The table lists 13 point defects in crystals that contain phosphorus with their density of states near the Fermi level and defect formation energy. All values come from PBEsol calculations run in SIESTA.

| crystal | crystal structure | defect | DOS within 0.4 eV of the Fermi level (states/eV per atom) | defect formation energy (eV) |
|---|---|---|---|---|
| AlB2PN2 | Imm2 | P vacancy, cell of 29 atoms | 0.120 | -1.06 |
| Al4PN3 | P3m1 | Li interstitial, cell of 33 atoms | 0.122 | 1.25 |
| Be2Si2As3P | Pm | Be-on-As antisite (site 1 of 3), cell of 32 atoms | 0.132 | 3.81 |
| AlGa4PN4 | R3m | N vacancy (site 2 of 4), cell of 29 atoms | 0.158 | 3.77 |
| In2PN | P3m1 | N vacancy, cell of 35 atoms | 0.170 | 0.80 |
| BeGeAsP | R3m | Be vacancy, cell of 27 atoms | 0.194 | 2.03 |
| CoP3 | Im-3 | Co vacancy, cell of 31 atoms | 0.212 | 5.02 |
| AlPt5P | P4/mmm | Al-on-P antisite, cell of 28 atoms | 0.264 | -0.21 |
| ZrP2 | Pnma | Zr interstitial, cell of 25 atoms | 0.349 | 8.35 |
| In4AsP3 | R-3m | O interstitial, cell of 33 atoms | 0.370 | -1.79 |
| CrAsP | C2/m | P-on-As antisite, cell of 36 atoms | 0.376 | -0.53 |
| MoAsP | Cm | Mo interstitial, cell of 37 atoms | 0.378 | 3.49 |
| MoP | WC type | P interstitial, cell of 37 atoms | 0.406 | 6.56 |

In the table, the P interstitial in MoP has the highest density of states near the Fermi level. That value is 0.406 states/eV per atom. At the other end sits the P vacancy in AlB2PN2, with 0.120 states/eV per atom. Does the defect formation energy follow the density of states near the Fermi level? In this table, not in any clear way. The defects carry no charge. Their energies are given for exchange of atoms with the pure elements.